Calculated formation energy and mean nearest-neighbour distance for crystals of three elements

For 12 crystals of three elements I computed the formation energy and mean nearest-neighbour distance with rev-vdW-DF2 in VASP 6.6.1, and the results are collected in the table below. The mean atomic mass is included for reference and follows from the formula, not from any calculation.

| crystal | mean atomic mass (u) | formation energy (eV/atom) | mean nearest-neighbour distance (Å) |
|---|---|---|---|
| GeSnTe4 (P-3m1) | 117 | -0.0547 | 3.01 |
| NbMoTe4 (P-6m2) | 117 | -0.3392 | 2.77 |
| Ta2Al3Pt (P6_3/mmc) | 106 | -0.6092 | 2.62 |
| Zr2Te3S (P-3m1) | 100 | -0.9663 | 2.81 |
| Zr2Te2C (I4/mmm) | 90 | -0.5379 | 2.55 |
| SiAsI (P3m1) | 77 | -0.0518 | 2.63 |
| PtSnS4 (C2/m) | 74 | -0.5109 | 2.44 |
| W2MoSi6 (C222) | 70 | -0.3131 | 2.57 |
| ZrMoS4 (P-6m2) | 53 | -1.1897 | 2.49 |
| B2TeC (P3m1) | 40 | 0.7786 | 1.80 |
| Ga5BN6 (P-62m) | 37 | -0.3017 | 1.72 |
| ZnNiO4 (Amm2) | 31 | -0.6599 | 1.93 |

The mean nearest-neighbour distance is largest for GeSnTe4, at 3.01 Å, and smallest for Ga5BN6, at 1.72 Å. Crystals with a larger mean nearest-neighbour distance tend to have a higher mean atomic mass as well, though the trend is not strict.

This does not hold for Zr2Te3S and NbMoTe4: the mean nearest-neighbour distance of Zr2Te3S is larger (2.81 Å compared with 2.77 Å), but its mean atomic mass is lower, 100 u against 117 u. Ta2Al3Pt and W2MoSi6 have nearly the same mean nearest-neighbour distance (2.62 Å and 2.57 Å), yet their mean atomic mass differs clearly, at 106 u and 70 u.